For 11 crystals that contain niobium, the maximum zone-centre phonon frequency without LO shift, mean nearest-neighbour distance and minimum optical phonon frequency were calculated with PET-MAD-S 1.6, using UPET, and the results are collected in the table.

| crystal | max. phonon at Γ, no LO shift (cm⁻¹) | mean nearest-neighbour distance (Å) | min. optical phonon at Γ (cm⁻¹) |
|---|---|---|---|
| Nb6PtRh (P4/mmm) | 235 | 2.7457 | 31 |
| LuNbN2F2 (P-4m2) | 597 | 2.0694 | 51 |
| TiTaNb5Ru7 (Amm2) | 249 | 2.6600 | −57 |
| TiTaNbC3 (P3m1) | 604 | 2.2034 | 103 |
| NbWSi4 (P2_1/m) | 396 | 2.6199 | 145 |
| RbNbO3 (P4mm) | 831 | 2.0842 | 110 |
| Nb4SiC3 (P6_3/mmc) | 574 | 2.2771 | 67 |
| TaNbGa6 (C2/m) | 244 | 2.6719 | 94 |
| NbW (Cmmm) | 197 | 2.7870 | 146 |
| TiNbV2Si4 (Pmm2) | 436 | 2.5333 | −59 |
| Hf3Nb3CN5 (P2/m) | 646 | 2.2125 | −91 |

The maximum zone-centre phonon frequency without LO shift and the mean nearest-neighbour distance move mostly in opposite directions: a higher maximum zone-centre phonon frequency without LO shift usually goes with a smaller mean nearest-neighbour distance. Hf3Nb3CN5 and LuNbN2F2 go against this tendency: Hf3Nb3CN5 has the higher maximum zone-centre phonon frequency without LO shift (646 cm⁻¹ against 597 cm⁻¹), yet its mean nearest-neighbour distance is larger, 2.2125 Å against 2.0694 Å. In the mean nearest-neighbour distance column, the top value is found for NbW and the bottom value for LuNbN2F2, 2.7870 Å and 2.0694 Å respectively. The phonon frequencies are listed in the table below, and any negative entry is to be read as an imaginary frequency. Where such an entry appears, the structure is not stable in the form given.